# Maximum atomic spin moment and maximum gap near the Fermi level for a set of point defects in crystals that contain manganese

The maximum atomic spin moment and maximum gap near the Fermi level in the following table were computed in VASP 6.6.1 with r2SCAN, for 13 point defects in crystals that contain manganese. The relaxation of the structures was done separately, with PBE, before these calculations.

```
crystal     crystal structure                            defect  max. spin moment of an atom (μB)  max. gap near the Fermi level (eV)
Rb2MnS2                  Ibam                            25% Ba                              4.01                                 1.1
LiNbMnO4               P4_322         F-doped, cell of 28 atoms                              4.48                                 1.6
ZrMnO3                    R3c        In-doped, cell of 40 atoms                              4.48                                 1.3
MnNiO3                    R-3                            25% Mg                              3.06                                 0.8
Li2MgMn3O8               R-3m      Li vacancy, cell of 27 atoms                              2.90                                 1.7
MnSe                     R-3m        Fe-doped, cell of 28 atoms                              4.34                                 0.8
MgMn3F8                  Immm  O interstitial, cell of 25 atoms                              4.62                                 1.7
MnS                      R-3m        Cd-doped, cell of 28 atoms                              4.35                                 1.7
Mn3O4                I4_1/amd        Cu-doped, cell of 28 atoms                              4.39                                 0.3
NaMnO2                   C2/m        Ti-doped, cell of 32 atoms                              3.93                                 1.7
MnAs2O6                 P-31m      As vacancy, cell of 26 atoms                              3.14                                 0.4
CsMnI3               P6_3/mmc      Mn vacancy, cell of 29 atoms                              4.44                                 1.8
Sc2MnSe4               spinel      Sc vacancy, cell of 27 atoms                              4.31                                 0.7
```

In this table, the maximum gap near the Fermi level and the maximum atomic spin moment are not related in any clear way. The maximum gap near the Fermi level ranges from 0.3 eV for Cu-doped Mn3O4 to 1.8 eV for the Mn vacancy in CsMnI3.